Here we compare 11 crystals of space group C2 that contain phosphorus. We calculate their band gaps with PBEsol, using Quantum ESPRESSO. The column of mean atomic mass needs no calculation. We read it off the formula.

```
crystal        mean atomic mass (u)  band gap (eV)
AuAsP2O7                         41           1.99
AlGa2P3                          43           1.48
AlGaAsP                          51           1.13
AuAsP2S7                         51           0.88
Al2Ga2SbAsP2                     57           0.87
Al4GaSb2AsP2                     56           0.70
Al8Ga2Sb5AsP4                    58           0.67
AuAsP2Se7                        81           0.42
Nb4AsP3                          67           0.00
Ga2In8As8PN                      85           0.00
TaNbP2                           84           0.00
```

Down the group, the band gap goes down steadily: AuAsP2O7 1.99 eV, AuAsP2S7 0.88 eV, AuAsP2Se7 0.42 eV. The mean atomic mass and the band gap mostly move in opposite directions in this table. Compare Al2Ga2SbAsP2 and Al4GaSb2AsP2. The mean atomic mass of Al2Ga2SbAsP2 is higher, 57 u against 56 u, but its band gap is larger: 0.87 eV against 0.70 eV.